Each row holds one of 9 crystals of two elements. The columns give transverse speed of sound, shear modulus and minimum direct gap. The values come from calculations with PBEsol in the unnamed code.

```
crystal    structure  transverse speed of sound (km/s)  shear modulus (GPa)  minimum direct gap (eV)
GeC         wurtzite                             5.093                  153                    2.887
ZrO2          Pca2_1                             4.144                  104                    3.971
SiSn     zinc blende                             2.904                   38                    0.618
WO3        ReO3 type                             4.334                  132                    1.619
Ga2O3            R-3                             3.763                   87                    2.920
CdP4          P2_1/c                             2.757                   30                    0.351
Sn3N4           P31c                             2.756                   44                    0.313
OsP2            Pnnm                             4.140                  164                    1.117
Sc2O3            R-3                             4.720                   84                    4.149
```

The minimum direct gap is largest for Sc2O3 (4.149 eV). It is smallest for Sn3N4 (0.313 eV). A higher transverse speed of sound mostly goes with a larger minimum direct gap. This is a tendency, not a strict rule. One exception is GeC. Its transverse speed of sound of 5.093 km/s exceeds the 4.144 km/s of ZrO2. Its minimum direct gap, 2.887 eV, is nevertheless smaller than the 3.971 eV of ZrO2. The transverse speed of sound hardly separates ZrO2 (4.144 km/s) from OsP2 (4.140 km/s). The minimum direct gap does, at 3.971 eV against 1.117 eV. Crystals that contain oxygen number 4. Their minimum direct gap averages 3.165 eV. The rest average 1.057 eV.